## Results for crystals of space group I-4m2: longitudinal speed of sound and elastic constant C33

The following table gives the longitudinal speed of sound and elastic constant C33 for 15 crystals of space group I-4m2. The values are results of LDA calculations run in CP2K.

```json
[
  {"crystal": "GaIn2Sb2P", "longitudinal speed of sound (km/s)": 4.14, "C33 (GPa)": 83.6},
  {"crystal": "GaIn2AsP2", "longitudinal speed of sound (km/s)": 4.87, "C33 (GPa)": 106.1},
  {"crystal": "GaIn2Bi2P", "longitudinal speed of sound (km/s)": 3.43, "C33 (GPa)": 71.4},
  {"crystal": "B3SbAs2", "longitudinal speed of sound (km/s)": 7.03, "C33 (GPa)": 256.1},
  {"crystal": "Al5As2P3", "longitudinal speed of sound (km/s)": 6.95, "C33 (GPa)": 124.2},
  {"crystal": "Al2InP2N", "longitudinal speed of sound (km/s)": 6.48, "C33 (GPa)": 115.8},
  {"crystal": "Al3AsP2", "longitudinal speed of sound (km/s)": 7.10, "C33 (GPa)": 125.6},
  {"crystal": "Hg5TeSe4", "longitudinal speed of sound (km/s)": 3.00, "C33 (GPa)": 63.0},
  {"crystal": "AlIn2AsP2", "longitudinal speed of sound (km/s)": 5.13, "C33 (GPa)": 100.9},
  {"crystal": "GaIn2Sb3", "longitudinal speed of sound (km/s)": 3.76, "C33 (GPa)": 72.4},
  {"crystal": "In3SbAs2", "longitudinal speed of sound (km/s)": 3.92, "C33 (GPa)": 76.2},
  {"crystal": "ZrGeO4", "longitudinal speed of sound (km/s)": 7.15, "C33 (GPa)": 273.4},
  {"crystal": "Al2InAsP2", "longitudinal speed of sound (km/s)": 5.92, "C33 (GPa)": 113.2},
  {"crystal": "GaIn2As2P", "longitudinal speed of sound (km/s)": 4.60, "C33 (GPa)": 99.6},
  {"crystal": "In2CuAsSe2", "longitudinal speed of sound (km/s)": 4.10, "C33 (GPa)": 83.8}
]
```

The crystals ZrGeO4 and Hg5TeSe4 mark the two ends of the range in longitudinal speed of sound, with 7.15 km/s and 3.00 km/s, respectively. Crystals with a higher longitudinal speed of sound tend to have a higher elastic constant C33 as well, although the relation is not strict. Against this tendency, GaIn2Sb2P has a higher longitudinal speed of sound than In2CuAsSe2 (4.14 km/s and 4.10 km/s) but a lower elastic constant C33 (83.6 GPa and 83.8 GPa).

The results say nothing about whether every crystal listed can be produced. Some of them are known only from calculations.